**Change in volume per atom and distance to the site's neighbours of point defects in crystals that contain oxygen**

We tabulate the change in volume per atom and distance to the site's neighbours for 20 point defects in crystals that contain oxygen. Every entry was calculated. The method is SevenNet-0, and the program is SevenNet 0.13.0.

```
crystal	crystal structure	defect	change in volume (%)	mean distance to neighbours (Å)
ZnSiO3	Imm2	N-doped, cell of 50 atoms	0.833	1.96
LiNbO3	R-3	N-doped, cell of 40 atoms	0.954	2.19
V2Cd2O7	C2/m	F-doped, cell of 33 atoms	0.285	2.01
Cd2SnO4	Imma	N-doped, cell of 28 atoms	0.458	2.20
Al4SnO8	C2/m	Cl-doped, cell of 39 atoms	3.223	2.44
In2Si2O7	C2/m	C-doped, cell of 44 atoms	1.095	1.90
Ta3NbO10	Pm	5% N	0.091	1.90
NiCO3	R-3c	Li-doped, cell of 40 atoms	1.536	2.16
La2O3	C2/m	16.7% Ba, −4.5% biaxial strain in the (11-20) plane	6.004	2.77
KSrCO3F	Amm2	Y-doped, +2% biaxial strain in the (11-20) plane, cell of 28 atoms	-1.921	2.44
Ga3InCu4O8	P2/m	12.5% Pd	0.610	1.98
SrTiO3	cubic perovskite	La-doped, cell of 40 atoms	0.051	2.74
Ta2O5	Pmmn	10% F	1.462	2.10
GaAgO2	R-3m	N-doped, cell of 28 atoms	0.294	2.02
WO3	ReO3 type	N-doped, cell of 32 atoms	0.379	1.91
Mg2SiO4	spinel	25% Ga	3.292	1.88
Sr2MgB2O6	C2/m	16.7% Ge	2.806	1.75
BaSrTi2O6	R3m	Fe-doped, cell of 30 atoms	-0.456	2.04
SnP2O7	P-1	As-doped, cell of 40 atoms	1.855	2.18
ZnBeO2	P3m1	16.7% In	2.853	2.24
```

The change in volume per atom and the distance to the site's neighbours seem unrelated in this set. Sr2MgB2O6 with 16.7% Ge and ZnBeO2 with 16.7% In have nearly the same change in volume per atom, 2.806 % and 2.853 %. Their distance to the site's neighbours differs clearly, 1.75 Å against 2.24 Å.